# Crystals that contain phosphorus: elastic constant C33, formation energy and Young's modulus

Below are the elastic constant C33, formation energy and Young's modulus of 8 crystals that contain phosphorus. All values were calculated with MACE-MPA-0 using MACE.

<table>
<tr><th>crystal</th><th>structure</th><th>C33 (GPa)</th><th>formation energy (eV/atom)</th><th>Young's modulus (GPa)</th></tr>
<tr><td>MoP</td><td>WC type</td><td>480.1</td><td>−0.6686</td><td>363</td></tr>
<tr><td>Ta6As5P</td><td>P-62m</td><td>403.7</td><td>−0.5524</td><td>301</td></tr>
<tr><td>AlGa4P5</td><td>I-4</td><td>122.0</td><td>−0.4703</td><td>107</td></tr>
<tr><td>MnMoAsP</td><td>P3m1</td><td>289.9</td><td>−0.4039</td><td>249</td></tr>
<tr><td>Al8Sb3As3P2</td><td>P3m1</td><td>135.4</td><td>−0.3495</td><td>82</td></tr>
<tr><td>FeMoAsP</td><td>P3m1</td><td>287.2</td><td>−0.3433</td><td>238</td></tr>
<tr><td>Al2B2Sb2AsP</td><td>R3m</td><td>142.6</td><td>−0.0216</td><td>100</td></tr>
<tr><td>ZnPbAsP</td><td>P3m1</td><td>22.9</td><td>0.0282</td><td>36</td></tr>
</table>

- The formation energy is highest for ZnPbAsP and lowest for MoP, with values of 0.0282 eV/atom and −0.6686 eV/atom.
- As a rough rule here, the higher the formation energy, the lower the Young's modulus.
- MnMoAsP and AlGa4P5 go against this. The formation energy of MnMoAsP is higher (−0.4039 eV/atom versus −0.4703 eV/atom), but its Young's modulus, 249 GPa, is higher than the 107 GPa of AlGa4P5.